Calculated values of the mean nearest-neighbour distance and surface energy are presented for 13 films with (111) faces. The calculations were carried out with SevenNet 0.13.0 at the SevenNet-l3i5 level.

| crystal | crystal structure | film | mean nearest-neighbour distance (Å) | surface energy (J/m²) |
|---|---|---|---|---|
| SnF2(111) | fluorite | 16.7 Å | 2.39 | 0.05 |
| Sr3Ca(111) | Cu3Au type | 6.8 Å | 4.08 | 0.11 |
| CaF2(111) | fluorite | 6.3 Å | 2.36 | 0.39 |
| Mg2Si(111) | antifluorite | 14.6 Å | 2.72 | 0.47 |
| In2Pt(111) | antifluorite | 14.9 Å | 2.79 | 0.58 |
| Al3Rh(111) | Cu3Au type | 8.9 Å | 2.61 | 0.62 |
| NiCu2(111) | fluorite | 19.0 Å | 2.35 | 1.07 |
| TiZn3(111) | Cu3Au type | 13.4 Å | 2.72 | 1.18 |
| CoSi2(111) | fluorite | 9.2 Å | 2.30 | 1.35 |
| VPt3(111) | Cu3Au type | 9.0 Å | 2.65 | 1.47 |
| Rh(111) | fcc | 10.9 Å | 2.71 | 1.58 |
| Ni3Pt(111) | Cu3Au type | 4.2 Å | 2.46 | 1.58 |
| Co(111) | fcc | 12.2 Å | 2.47 | 1.88 |

The largest mean nearest-neighbour distance in the table belongs to Sr3Ca(111) (4.08 Å), and the smallest to CoSi2(111) (2.30 Å). No clear relationship between the surface energy and the mean nearest-neighbour distance emerges from this table.